Densities of states near the Fermi level of 20 crystals of three elements, from PBE calculations in Elk 10.4.9. Crystal structures relaxed with r2SCAN before these calculations. The mean atomic mass is not a calculated result. It follows from the formula.

| crystal | mean atomic mass (u) | DOS within 0.2 eV of the Fermi level (states/eV per atom) |
|---|---|---|
| TaNbP2 (P-6m2) | 84 | 0.18 |
| ZrWC2 (Pmm2) | 75 | 0.76 |
| LaRhGe3 (I4mm) | 92 | 0.34 |
| Ta2SiGe (Immm) | 116 | 0.47 |
| TaNbGe2 (P-6m2) | 105 | 0.90 |
| HfTiC2 (R-3m) | 63 | 0.15 |
| KTiO3 (P4mm) | 27 | 0.54 |
| BaPd2As2 (I4/mmm) | 100 | 0.45 |
| TaWSi2 (R-3m) | 105 | 0.74 |
| TiNbC (R3m) | 51 | 0.75 |
| PdIrSi2 (Pmn2_1) | 89 | 0.18 |
| TiAl2W (Pmmm) | 71 | 0.52 |
| TiNbGe2 (Cmmm) | 72 | 0.55 |
| HfTa4C5 (Immm) | 96 | 0.27 |
| W2MoC3 (P-6m2) | 83 | 0.18 |
| NaTiO3 (P4mm) | 24 | 0.63 |
| Zr3NbN4 (Pm-3m) | 53 | 0.41 |
| Zr2InC (P6_3/mmc) | 77 | 0.29 |
| WMo3N4 (P-3m1) | 66 | 0.37 |
| NbMoN2 (P-3m1) | 54 | 0.40 |

No clear link between density of states near the Fermi level and mean atomic mass appears here. TaNbGe2 tops the table in density of states near the Fermi level with 0.90 states/eV per atom, and HfTiC2 comes last with 0.15 states/eV per atom. The density of states near the Fermi level of TaWSi2 (0.74 states/eV per atom) is close to that of TiNbC (0.75 states/eV per atom), while their mean atomic mass differs clearly, 105 u against 51 u.